# Data brief: Fermi velocity and density of states near the Fermi level of crystals of three elements

Below are Fermi velocity and density of states near the Fermi level of 7 crystals of three elements. None of the values is measured. They were computed in VASP with revTPSS. These calculations start from structures relaxed with r2SCAN. Mean atomic mass comes from the chemical formula, not from the calculations.

```
crystal	mean Fermi velocity (×10⁵ m/s)	mean atomic mass (u)	DOS within 0.2 eV of the Fermi level (states/eV per atom)
Ti2SiGe (Pmmm)	3.7	49.1	0.59
Cd2AsCl (P-6m2)	3.7	83.8	0.26
Nb2CuRu (P4/mmm)	3.1	87.6	0.80
Cd2AsBr (P-6m2)	4.2	94.9	0.23
HfGa2Ag (P4/mmm)	7.2	106.5	0.32
Cd2AsI (P-6m2)	4.8	106.7	0.21
Hg2TeS (P4/mmm)	6.2	140.2	0.50
```

Sorting by mean atomic mass roughly sorts by Fermi velocity too. The crystals with a higher mean atomic mass mostly show a higher Fermi velocity. Nb2CuRu goes against this trend. Its mean atomic mass is higher than that of Ti2SiGe, 87.6 u against 49.1 u. Yet its Fermi velocity is lower, 3.1 ×10⁵ m/s against 3.7 ×10⁵ m/s. HfGa2Ag and Cd2AsI have nearly the same mean atomic mass: 106.5 u and 106.7 u. Their Fermi velocities differ clearly: 7.2 ×10⁵ m/s and 4.8 ×10⁵ m/s.